# Calculated density and lattice parameter a of crystals of the Cu3Au type

The table below lists the density and lattice parameter a of 6 crystals of the Cu3Au type, calculated at the rev-vdW-DF2 level with Quantum ESPRESSO 7.5. The mean atomic mass is not a calculated result but follows directly from the chemical formula.

<table>
<tr><th>crystal</th><th>density (g/cm³)</th><th>a (Å)</th><th>mean atomic mass (u)</th></tr>
<tr><td>Au3Pd</td><td>17.192</td><td>4.0686</td><td>174.3</td></tr>
<tr><td>InAg3</td><td>9.890</td><td>4.1909</td><td>109.6</td></tr>
<tr><td>InCd3</td><td>8.219</td><td>4.5034</td><td>113.0</td></tr>
<tr><td>YPt3</td><td>16.331</td><td>4.0926</td><td>168.5</td></tr>
<tr><td>YIn3</td><td>7.417</td><td>4.5949</td><td>108.3</td></tr>
<tr><td>AuPd3</td><td>13.728</td><td>3.9673</td><td>129.1</td></tr>
</table>

In general, a higher density goes along with a smaller lattice parameter a in this set. For Au3Pd and AuPd3 the tendency does not hold. With 17.192 g/cm³, the density of Au3Pd is higher than the 13.728 g/cm³ of AuPd3, yet its lattice parameter a, 4.0686 Å, is larger than 3.9673 Å. The lattice parameter a ranges from 3.9673 Å for AuPd3 to 4.5949 Å for YIn3.